The table below gives maximum gap near the Fermi level, change in volume per atom and distance to the site's neighbours for 12 point defects in crystals that contain aluminium. All values were obtained from PBE calculations carried out in VASP.

| crystal | crystal structure | defect | max. gap near the Fermi level (eV) | change in volume (%) | mean distance to neighbours (Å) |
|---|---|---|---|---|---|
| ScAlSb2 | R3m | Ca-doped, cell of 28 atoms | 0.80 | 1.1 | 3.10 |
| Al2GaInP4 | P-4m2 | 12.5% Bi | 0.95 | 5.8 | 2.66 |
| Al3Ga3AsP5 | Cm | Sn-doped, cell of 24 atoms | 1.22 | 2.5 | 2.58 |
| Al2GaAs2P | I-4m2 | 25% Se | 1.24 | 1.0 | 2.57 |
| AlIn5P6 | Pm | Hg-doped, cell of 24 atoms | 0.57 | -0.2 | 2.56 |
| AlAs | zinc blende | 3.7% Zn | 1.44 | 0.0 | 2.48 |
| AlGa2AsP2 | P3m1 | Ge-doped, cell of 24 atoms | 0.80 | 1.3 | 2.45 |
| Al2Ga2GeO8 | C2/m | Pb-doped, cell of 26 atoms | 1.32 | 6.8 | 2.29 |
| Al7As5P2 | R3m | Be-doped, cell of 42 atoms | 1.27 | -1.3 | 2.29 |
| MgAlGaO4 | R3m | Ge-doped, cell of 28 atoms | 1.42 | 2.3 | 2.19 |
| AlAgO2 | R-3m | Mg-doped, cell of 28 atoms | 1.58 | 1.0 | 2.07 |
| Al2O3 | R3m | Ge-doped, cell of 35 atoms | 2.61 | 2.6 | 1.95 |

The largest maximum gap near the Fermi level in the table belongs to Ge-doped Al2O3 (2.61 eV), and the smallest to Hg-doped AlIn5P6 (0.57 eV). Crystals with a larger distance to the site's neighbours tend to have a smaller maximum gap near the Fermi level, although the trend is not strict. Compared with Hg-doped AlIn5P6, Al2GaInP4 with 12.5% Bi has a larger distance to the site's neighbours (2.66 Å versus 2.56 Å) but a maximum gap near the Fermi level that is larger (0.95 eV versus 0.57 eV), contrary to the general tendency. A mean maximum gap near the Fermi level of 1.73 eV is found for the 4 crystals that contain oxygen, compared with 1.04 eV for the rest.